**Computed change in volume per atom, distance to the site's neighbours and substitution energy for point defects in crystals that contain platinum**

We report the calculated change in volume per atom, distance to the site's neighbours and substitution energy of 14 point defects in crystals that contain platinum. All values come from SevenNet-0 runs in SevenNet.

```
crystal,crystal structure,defect,change in volume (%),mean distance to neighbours (Å),substitution energy (eV)
BaPtSi3,I4mm,"Ir-doped, cell of 25 atoms",-0.2,2.450,0.32
PdPtSi,half-Heusler,"Cu-doped, cell of 24 atoms",-0.7,2.481,0.76
PtS,P4_2/mmc,"Cl-doped, −0.75% biaxial strain in the (001) plane, cell of 32 atoms",0.7,2.541,0.93
Hf2NiPtGe2,P-4m2,"Ag-doped, cell of 24 atoms",2.6,2.697,2.10
PtSi,Pnma,"Zn-doped, cell of 32 atoms",0.4,2.725,1.48
PdPtSi2,P2_1/m,"Au-doped, −3% biaxial strain in the (010) plane, cell of 32 atoms",0.8,2.744,1.33
Pt5Rh,P4/mmm,"Pd-doped, cell of 54 atoms",0.0,2.777,0.05
NiPt3,Cu3Au type,"Ru-doped, cell of 32 atoms",0.5,2.778,0.64
MgIn3Pt2,R3m,"Pd-doped, cell of 24 atoms",-0.1,2.789,0.32
VPt3,I4/mmm,"Au-doped, cell of 32 atoms",0.6,2.810,0.87
PtSn,NiAs type,"Ga-doped, cell of 32 atoms",0.9,2.821,0.75
Zr3TiPt4Si4,Pm,"Pd-doped, cell of 24 atoms",0.0,2.828,0.45
Al3Pt2,P-3m1,"Ga-doped, −0.8% biaxial strain in the (0001) plane, cell of 45 atoms",0.2,2.843,0.55
YPt3,Cu3Au type,"Co-doped, cell of 32 atoms",-0.6,2.881,1.27
```

The data give no clear link between the distance to the site's neighbours and the substitution energy. The distance to the site's neighbours spans from 2.450 Å for Ir-doped BaPtSi3 to 2.881 Å for Co-doped YPt3. Defect energies are referenced to the pure elements as reservoirs for exchanged atoms, and all defects are neutral.